Gap between filled and empty levels, outward shift of the neighbours and maximum shift of a host atom of point defects in crystals that contain tin

Each row is one of 10 point defects in crystals that contain tin. The columns give the gap between filled and empty levels, outward shift of the neighbours and maximum shift of a host atom. These are calculated values (PBEsol, VASP).

```
crystal     crystal structure                                                     defect  gap between filled and empty levels (eV)  mean outward shift of neighbours (Å)  max. shift of a host atom (Å)
SnSiO4                   Cmmm                        Sn-on-Si antisite, cell of 24 atoms                                     2.247                                  0.18                           0.21
ZrHf2SnO8                Pmmm                 Hf vacancy (site 2 of 2), cell of 23 atoms                                     0.000                                  0.16                           0.46
Mg2GeSnO6                  R3                 Mg vacancy (site 1 of 2), cell of 39 atoms                                     0.110                                  0.14                           0.27
Si3Ge5Sn2                Imm2          Sn-on-Ge antisite (site 3 of 3), cell of 30 atoms                                     0.194                                  0.13                           0.14
SiGe2SnO8                Immm                               Ge vacancy, cell of 35 atoms                                     0.000                                  0.10                           0.24
Cu2ZnSnS4               I-42m                        Zn-on-Cu antisite, cell of 32 atoms                                     0.000                                  0.05                           0.06
Sn2PbTe2Se               P3m1         Pb-on-Sn antisite (next to 6 Te), cell of 24 atoms                                     0.118                                  0.04                           0.06
GeSn4Te4Se                R3m                 Sn vacancy (site 3 of 4), cell of 29 atoms                                     0.000                                 -0.02                           0.16
Si2GeSnO8                C2/m  O vacancy (next to 1 Ge, 1 Si and 1 Sn), cell of 35 atoms                                     2.740                                 -0.05                           0.23
SnO2                 P4_2/mnm                                O vacancy, cell of 23 atoms                                     1.055                                 -0.06                           0.08
```

4 crystals in the table contain silicon. Their mean gap between filled and empty levels is 1.295 eV. For the others, the mean is 0.214 eV. Outward shift of the neighbours and gap between filled and empty levels seem unrelated in this set of crystals. Neither follows the other in a clear way.